### Calculated values of density of states near the Fermi level, formation energy and mean nearest-neighbour distance for crystals that contain boron

The table reports density of states near the Fermi level, formation energy and mean nearest-neighbour distance for 8 crystals that contain boron. These values were not measured but calculated, with PBEsol in the unnamed code.

```
crystal	structure	DOS within 0.2 eV of the Fermi level (states/eV per atom)	formation energy (eV/atom)	mean nearest-neighbour distance (Å)
RuB2	Pmmn	0.22	-0.32	1.93
B4PN3	P3m1	0.09	-0.70	1.61
In2BAsP2	Cm	0.04	-0.02	2.20
Pt4B	R-3m	0.65	-0.14	2.26
FeCo3B4	Pm	0.55	-0.46	1.95
Ga3BSb2N2	Pm	0.22	-0.14	2.03
ThPt2B2C	I4/mmm	0.46	-0.68	1.95
Ga3BP2N2	Pm	0.18	-0.26	1.95
```

Values of the mean nearest-neighbour distance range from 1.61 Å for B4PN3 to 2.26 Å for Pt4B. Crystals with a higher formation energy tend to have a larger mean nearest-neighbour distance as well. An exception to this tendency is provided by RuB2 and ThPt2B2C: RuB2 has the higher formation energy of the two (-0.32 eV/atom against -0.68 eV/atom), yet its mean nearest-neighbour distance (1.93 Å) is smaller than that of ThPt2B2C (1.95 Å).